Crystals that contain copper: Poisson's ratio, Debye temperature and formation energy

The following table covers 9 crystals that contain copper. The Poisson's ratio, Debye temperature and formation energy given there were calculated in the unnamed code with PBEsol.

| crystal | structure | Poisson's ratio | elastic Debye temperature (K) | formation energy (eV/atom) |
|---|---|---|---|---|
| Cd8CuPt3 | Pm-3m | 0.433 | 134.33 | -0.093 |
| Cu2HgSiSe3S | Cm | 0.338 | 250.03 | -0.319 |
| InCuSeS | Cc | 0.341 | 254.33 | -0.462 |
| CdCu2SnSeS3 | Cm | 0.347 | 261.47 | -0.418 |
| Co2Cu2AgAuSn2 | Pmmm | 0.353 | 290.99 | 0.077 |
| Na4CuPdF8 | P-1 | 0.324 | 292.75 | -2.139 |
| NiCu2Pd3Sn2 | Pmmm | 0.367 | 293.21 | -0.300 |
| Ni7Cu4PdSn4 | Pmmm | 0.351 | 338.36 | -0.151 |
| LiTa2CuO6 | R-3 | 0.329 | 455.63 | -2.404 |

There is a general tendency for the formation energy to be higher where the Poisson's ratio is higher. For Cd8CuPt3 and Co2Cu2AgAuSn2 the tendency is reversed. The Poisson's ratio is 0.433 for Cd8CuPt3 and 0.353 for Co2Cu2AgAuSn2, while the formation energy is -0.093 eV/atom and 0.077 eV/atom, so that the formation energy of Cd8CuPt3 is lower despite its higher Poisson's ratio. The highest Poisson's ratio belongs to Cd8CuPt3 (0.433), and the lowest Poisson's ratio to Na4CuPdF8 (0.324).